The table below lists the substitution energy, density of states near the Fermi level and distance to the site's neighbours of 8 point defects in crystals that contain palladium, all calculated with LDA in VASP.

```
crystal   crystal structure                      defect  substitution energy (eV)  DOS within 0.4 eV of the Fermi level (states/eV per atom)  mean distance to neighbours (Å)
LaPd2Sb2             P4/nmm   K-doped, cell of 30 atoms                      2.13                                                      0.416                             3.55
NiPdSi                P-62m  Sn-doped, cell of 27 atoms                      1.17                                                      0.237                             2.59
ZnBe4Pd               F-43m  In-doped, cell of 24 atoms                      0.94                                                      0.145                             2.62
PdTeSe                 P3m1   P-doped, cell of 27 atoms                      0.47                                                      0.389                             2.45
PdPtSi2              Pmn2_1  Ga-doped, cell of 32 atoms                     -0.34                                                      0.250                             2.62
Co2Pd             CdI2 type  Ga-doped, cell of 27 atoms                     -1.05                                                      1.077                             2.58
AuPd                   R-3m  Zn-doped, cell of 32 atoms                     -1.10                                                      0.594                             2.75
Pd                      fcc  Sb-doped, cell of 27 atoms                     -2.06                                                      1.439                             2.74
```

There is a general tendency for the substitution energy to be lower in crystals whose density of states near the Fermi level is higher, with some exceptions. K-doped LaPd2Sb2 and In-doped ZnBe4Pd break the pattern: K-doped LaPd2Sb2 has the higher density of states near the Fermi level of the two (0.416 states/eV per atom versus 0.145 states/eV per atom), and still its substitution energy (2.13 eV) is higher than that of In-doped ZnBe4Pd (0.94 eV). The substitution energy ranges from -2.06 eV for Sb-doped Pd up to 2.13 eV for K-doped LaPd2Sb2.